## Table of effective electron mass and maximum atomic spin moment for crystals of space group Fd-3m that contain oxygen

Listed here are effective electron mass and maximum atomic spin moment for 6 crystals of space group Fd-3m that contain oxygen. They were obtained from calculations with VASP at the PBEsol level.

```
crystal   electron mass (mₑ)  max. spin moment of an atom (μB)
Lu2Mn2O7                0.67                             2.776
Y2Mn2O7                 0.84                             2.775
Gd2Ti2O7                0.87                             6.772
Mn2Sb2O7                1.08                             2.662
La2Mn2O7                1.16                             2.762
V2Si2O7                 1.28                             1.896
```

The effective electron mass and the maximum atomic spin moment broadly move in opposite directions: a larger effective electron mass usually comes with a smaller maximum atomic spin moment. A counterexample is Gd2Ti2O7 against Lu2Mn2O7: its effective electron mass is larger (0.87 mₑ against 0.67 mₑ), but its maximum atomic spin moment of 6.772 μB is larger than the 2.776 μB of Lu2Mn2O7. Of the crystals listed, Gd2Ti2O7 has the largest maximum atomic spin moment, at 6.772 μB, and V2Si2O7 the smallest, at 1.896 μB.